## Aluminium vacancies: outward shift of the neighbours and defect formation energy

The table lists outward shift of the neighbours and defect formation energy for 20 aluminium vacancies. All values were calculated with PBE in VASP.

| crystal | crystal structure | defect | mean outward shift of neighbours (Å) | defect formation energy (eV) |
|---|---|---|---|---|
| Al4GaN5 | C2/m | Al vacancy (site 2 of 2), cell of 29 atoms | 0.12 | 6.945 |
| Al5GaIn2N8 | P3m1 | Al vacancy (site 4 of 5), cell of 47 atoms | 0.35 | 8.119 |
| Al | hcp | Al vacancy, −2.4% biaxial strain in the (0001) plane, cell of 35 atoms | −0.04 | 0.453 |
| LiYAlSi2 | Imm2 | Al vacancy, cell of 34 atoms | −0.06 | 1.131 |
| AlInO3 | R32 | Al vacancy, cell of 39 atoms | 0.24 | 11.287 |
| Sr5Al9 | R-3m | Al vacancy (11-fold site), cell of 27 atoms | 0.01 | 1.104 |
| Ti2AlGa | Cmmm | Al vacancy, cell of 31 atoms | −0.01 | 2.474 |
| Al5Cu3 | Pmm2 | Al vacancy (site 2 of 4), cell of 31 atoms | −0.05 | 0.238 |
| Al5AgS8 | F-43m | Al vacancy (6-fold site), cell of 27 atoms | 0.03 | 4.977 |
| TaNbAl6 | C2/m | Al vacancy (next to 8 Al, 3 Nb and 1 Ta), cell of 23 atoms | −0.05 | 2.650 |
| Al2GaAsP2 | P3m1 | Al vacancy (next to 4 P), cell of 23 atoms | 0.00 | 4.513 |
| Al2Rh | P4/mmm | Al vacancy, cell of 23 atoms | −0.04 | 1.593 |
| TiAl6W | C2/m | Al vacancy (next to 8 Al, 2 Ti and 2 W), cell of 23 atoms | −0.03 | 1.615 |
| Al2Ga3InP6 | Pm | Al vacancy (site 1 of 2), cell of 23 atoms | 0.33 | 4.033 |
| NbAl10W | P312 | Al vacancy (site 3 of 5), cell of 35 atoms | −0.02 | 2.021 |
| AlGa2P3 | P3m1 | Al vacancy, cell of 23 atoms | −0.02 | 4.640 |
| AlCo | P4/mmm | Al vacancy, −0.5% biaxial strain in the (001) plane, cell of 31 atoms | −0.01 | 3.088 |
| BaSrAl8 | C2/m | Al vacancy (site 2 of 3), cell of 29 atoms | −0.11 | 1.195 |
| NbAlO4 | Cmmm | Al vacancy, +2% biaxial strain in the (001) plane, cell of 23 atoms | 0.23 | 11.478 |
| Al2SbAs | P-4m2 | Al vacancy (next to 2 As and 2 Sb), cell of 31 atoms | −0.22 | 2.876 |

The outward shift of the neighbours spans from −0.22 Å for the Al vacancy in Al2SbAs to 0.35 Å for the Al vacancy in Al5GaIn2N8. The trend is positive. A higher defect formation energy usually comes with a larger outward shift of the neighbours. Compare the Al vacancy in Al2SbAs with the Al vacancy in Sr5Al9. The defect formation energy of the Al vacancy in Al2SbAs is higher, at 2.876 eV against 1.104 eV. The outward shift of the neighbours of the Al vacancy in Al2SbAs is smaller, at −0.22 Å against 0.01 Å. This breaks the trend. A mean outward shift of the neighbours of 0.31 Å holds for the 3 crystals that contain indium. The remaining ones average −0.02 Å.